**Computed minimum optical phonon frequency, maximum zone-centre phonon frequency without LO shift and mean nearest-neighbour distance of crystals of space group I4/mcm**

Using the unnamed code at the PBEsol level, we obtain the minimum optical phonon frequency, maximum zone-centre phonon frequency without LO shift and mean nearest-neighbour distance of 10 crystals of space group I4/mcm, listed in the table.

| crystal | min. optical phonon at Γ (cm⁻¹) | max. phonon at Γ, no LO shift (cm⁻¹) | mean nearest-neighbour distance (Å) |
|---|---|---|---|
| Th2In | 61.47 | 169.18 | 3.17 |
| Al5Cu | 102.80 | 371.58 | 2.57 |
| InSe | -43.02 | 229.29 | 2.81 |
| Al5Ni | 125.98 | 415.36 | 2.52 |
| Th2Zn | 46.63 | 158.80 | 3.01 |
| Th2Tl | 49.53 | 136.07 | 3.20 |
| Th2Ga | 54.44 | 164.53 | 3.06 |
| Th2InH4 | 32.84 | 1281.16 | 2.21 |
| InTe | -39.88 | 182.79 | 3.00 |
| AlInTe2 | -34.51 | 329.48 | 2.82 |

The table shows a tendency for the maximum zone-centre phonon frequency without LO shift to decrease as the mean nearest-neighbour distance increases. A comparison of Th2In and Th2Zn runs against this tendency. Th2In has the larger mean nearest-neighbour distance of the two (3.17 Å against 3.01 Å), while its maximum zone-centre phonon frequency without LO shift (169.18 cm⁻¹) is higher than that of Th2Zn (158.80 cm⁻¹). Along the series Th2Ga 3.06 Å, Th2In 3.17 Å, Th2Tl 3.20 Å, where only one element moves down its group, the mean nearest-neighbour distance rises at each step. The mean nearest-neighbour distance spans from 2.21 Å for Th2InH4 to 3.20 Å for Th2Tl. In this table, a negative frequency stands for an imaginary one. An imaginary frequency shows that the structure is not stable in this form.